The table below lists the volume per atom and Fermi velocity of 9 crystals that contain copper, all calculated with PBE in GPAW 26.7.0.

| crystal | structure | volume per atom (Å³) | mean Fermi velocity (×10⁵ m/s) |
|---|---|---|---|
| CuSn | CsCl type | 19.08 | 12.19 |
| InCu3 | Cu3Au type | 14.45 | 11.55 |
| TaAlCuAg | P4mm | 15.61 | 6.18 |
| LiCu2 | CdI2 type | 12.56 | 9.31 |
| AlCu | Cmmm | 13.96 | 8.80 |
| CoCuRePb | F-43m | 15.32 | 2.89 |
| Ti2CuRu | P4mm | 14.65 | 2.58 |
| BaGaCu2 | R-3m | 23.34 | 5.78 |
| CuIr | P4/mmm | 13.45 | 3.33 |

Knowing the Fermi velocity of a crystal here tells us little about its volume per atom. PBE usually gives volumes slightly larger than measured ones, and so densities that are slightly too low.